# Elastic constant C33 and elastic constant C13 for crystals of space group R3m

The values in the table are not measured but calculated: elastic constant C33 and elastic constant C13 for 7 crystals of space group R3m, obtained with PET-OMat-S in UPET 0.3.1.

| crystal | C33 (GPa) | C13 (GPa) |
|---|---|---|
| Al2CoCu2 | 234.6 | 77.30 |
| Ni3Ag4Ir | 218.1 | 90.66 |
| KVS2 | 105.7 | 32.06 |
| Co2NiIrSi8 | 226.3 | 119.48 |
| AlIn4Sb2P3 | 98.1 | 29.61 |
| MnHgTe2 | 56.1 | 22.90 |
| Mg6CdTe4Se3 | 64.5 | 25.18 |

If we order the crystals by elastic constant C33, the elastic constant C13 mostly increases along the list as well. A case that runs against it is Al2CoCu2, whose elastic constant C33 of 234.6 GPa exceeds the 218.1 GPa of Ni3Ag4Ir, while its elastic constant C13 of 77.30 GPa is lower than the value for Ni3Ag4Ir, 90.66 GPa. In this set, no crystal has an elastic constant C13 above that of Co2NiIrSi8 (119.48 GPa), and none has one below that of MnHgTe2 (22.90 GPa). Whether all of these crystals can be made is not something such calculations reveal. Some have only been studied on paper.